**Calculated volume per atom and density for crystals of space group C2 that contain oxygen**

We calculate the volume per atom and density of 9 crystals of space group C2 that contain oxygen with PBEsol in ABINIT and collect the values in the table below. We obtain the mean atomic mass from the formula, not from the calculations.

| crystal | mean atomic mass (u) | volume per atom (Å³) | density (g/cm³) |
|---|---|---|---|
| Si2GeO6 | 25.0 | 13.0 | 3.183 |
| B3BiO6 | 33.7 | 11.7 | 4.794 |
| B3AsO6 | 20.3 | 10.9 | 3.089 |
| KLiTaNbO6 | 41.6 | 13.7 | 5.043 |
| B3SbO6 | 25.0 | 11.2 | 3.712 |
| KLiTa2O6 | 50.4 | 13.7 | 6.117 |
| K2GePbO4 | 52.8 | 17.5 | 4.996 |
| HfTi2O6 | 41.1 | 20.8 | 3.291 |
| V2AgBiO7 | 48.2 | 14.9 | 5.378 |

The table shows a tendency for the mean atomic mass to increase with the volume per atom. Compare HfTi2O6 with KLiTa2O6: HfTi2O6 has the larger volume per atom (20.8 Å³ versus 13.7 Å³) but the lower mean atomic mass (41.1 u versus 50.4 u). HfTi2O6 has the largest volume per atom in the table, 20.8 Å³, and B3AsO6 the smallest, 10.9 Å³.